**Calculated density, transverse speed of sound, bulk modulus and volume per atom: crystals that contain tantalum**

In UPET 0.3.1, we ran PET-OMat-S calculations on 17 crystals that contain tantalum. The table holds the resulting density, transverse speed of sound, bulk modulus and volume per atom.

```
crystal     structure  density (g/cm³)  transverse speed of sound (km/s)  bulk modulus (GPa)  volume per atom (Å³)
TaMoN2       P6_3/mmc             12.1                             4.468               356.3                 10.50
Zr2Ta2VN5       P-6m2             10.0                             4.181               278.3                 11.02
Ta3Nb2VN6         P-6             10.6                             3.813               285.6                 11.30
Ta4Nb3C7         R-3m             11.4                             3.861               301.7                 11.32
TaNb3C4          R-3m              9.3                             4.162               292.5                 11.38
TaCo6Mo        P4/mmm             11.1                             3.288               221.6                 11.76
TiTaCo6         P-6m2             10.3                             2.950               207.3                 11.76
TaNbAl2O8          Cm              5.2                             3.872               177.0                 12.15
Hf3TaC4          R-3m             13.1                             3.747               248.8                 12.16
Ta4Co7Ni         C2/m             13.1                             2.945               215.8                 12.65
TaNbV2O8         C222              5.4                             3.184               167.2                 12.85
Ba2TaRuO6       Fm-3m              7.9                             3.165               162.1                 13.67
TiTaSi4          P2/c              6.5                             4.222               159.1                 14.44
TaNbAl12W2       Pmmm              6.4                             3.454               131.2                 15.59
ZrTa3Si3Ge         Pm             10.1                             2.741               167.4                 16.28
TaW3Mo           Fmm2             16.7                             2.583               263.8                 16.44
ZrTaSiGe         Pmm2              8.8                             2.152               136.5                 17.60
```

As a tendency, a crystal with a higher transverse speed of sound has a smaller volume per atom. Not every pair fits. Take TiTaSi4 (transverse speed of sound 4.222 km/s, volume per atom 14.44 Å³) and TaCo6Mo (transverse speed of sound 3.288 km/s, volume per atom 11.76 Å³): TiTaSi4 has the higher transverse speed of sound, yet its volume per atom is larger.

The tendency is broken once more by TaNbAl12W2 and TiTaCo6. Although the transverse speed of sound of TaNbAl12W2 is higher (3.454 km/s against 2.950 km/s), the volume per atom of TaNbAl12W2 is larger, with 15.59 Å³ against 11.76 Å³. With 4.468 km/s, the transverse speed of sound of TaMoN2 is the highest in this table. The transverse speed of sound of ZrTaSiGe, 2.152 km/s, is the lowest. Among the crystals in the table, 3 contain nitrogen. Their mean transverse speed of sound is 4.154 km/s, compared with 3.309 km/s for all others.